The calculations covered 9 crystals of space group Cm that contain nitrogen. They were done in VASP with LDA. The table records the band gap, volume per atom and formation energy for each.

```
crystal     band gap (eV)  volume per atom (Å³)  formation energy (eV/atom)
ScInN2                1.5                 14.35                       -1.08
Al3B3As2N4            0.0                 13.62                       -0.52
Al3B3Sb2N4            0.0                 13.61                       -0.48
GaInN2                0.6                 13.02                       -0.45
YAlGaN3               2.2                 12.45                       -1.43
ScGaN2                2.0                 12.07                       -1.34
Zr6HfCN6              0.0                 11.69                       -2.04
ScAlN2                1.2                 11.22                       -1.83
Hf3Nb3CrN7            0.0                 10.50                       -1.66
```

Band gap and volume per atom showed no clear relation in this table. The 3 crystals that contain gallium had a mean band gap of 1.6 eV. The others averaged 0.5 eV. Down one group, the band gap showed no steady trend: ScAlN2 1.2 eV, ScGaN2 2.0 eV, ScInN2 1.5 eV.